## Formation energy and net spin moment per atom of crystals that contain molybdenum

The table below lists the formation energy and net spin moment per atom of 12 crystals that contain molybdenum, calculated with PBE in VASP 6.6.1.

```
crystal,structure,formation energy (eV/atom),net moment per atom (μB)
CrMoSn4,P6_222,0.083,0.071
AlFe3Mo3Ge,Pm,0.007,0.758
CrNi6Mo,Pmm2,-0.049,0.220
Co3Pt3Mo2,P-4m2,-0.056,0.352
Ni2Mo3C,P4_132,-0.089,0.000
Ta2Fe7Mo4,R-3m,-0.108,0.000
YNi11Mo,Imm2,-0.140,0.000
Hf9CrGaMo3,P6_3/mmc,-0.143,0.000
AlFe2Mo,I4/mmm,-0.215,0.000
NaLi2CuMoSe4,P-42m,-0.651,0.222
MoBrO,F-43m,-0.836,0.995
KLaMoO4,I4mm,-2.348,0.210
```

The formation energy ranges from -2.348 eV/atom for KLaMoO4 up to 0.083 eV/atom for CrMoSn4. No clear link between the formation energy and the net spin moment per atom shows up in these results.